### The minimum direct gap, effective electron mass and volume per atom of crystals that contain magnesium from calculation

All values in the table were calculated with PBEsol in VASP 6.6.1 and give the minimum direct gap, effective electron mass and volume per atom of 14 crystals that contain magnesium.

```
crystal             minimum direct gap (eV)  electron mass (mₑ)  volume per atom (Å³)
MgZn3Te2Se2 (P3m1)                     0.40                0.09                 26.22
SrCaMg4Bi4 (P2/m)                      0.48                0.04                 30.44
Mg3Pb3SeS5 (P3m1)                      1.05                0.36                 21.94
MgZn3Te4 (P3m1)                        1.27                0.10                 29.24
MgCd2SeS2 (I-4m2)                      1.31                0.14                 25.07
Mg7ZnTe2Se6 (Amm2)                     1.66                0.17                 27.26
Mg3Cd3SeS5 (Cm)                        1.81                0.18                 24.23
MgZn5S6 (R3)                           2.28                0.18                 19.80
Mg4Zn3O7 (Cm)                          2.52                0.28                  9.51
MgSc2Ga2CdO8 (Pm)                      2.52                0.36                 11.79
Mg3Se2S (P-3m1)                        2.61                0.30                 19.24
Mg3SeS2 (Cm)                           2.88                0.23                 23.66
La2MgSiO6 (P4/mmm)                     3.11                0.55                 10.91
Mg3CdF8 (C2/m)                         5.17                0.56                 11.92
```

The crystals with a larger effective electron mass mostly have a smaller volume per atom. Compared with Mg4Zn3O7, Mg3CdF8 has the larger effective electron mass (0.56 mₑ against 0.28 mₑ), yet its volume per atom is larger, at 11.92 Å³ against 9.51 Å³. Among these crystals, Mg3CdF8 has the largest effective electron mass, at 0.56 mₑ, and SrCaMg4Bi4 the smallest effective electron mass, at 0.04 mₑ.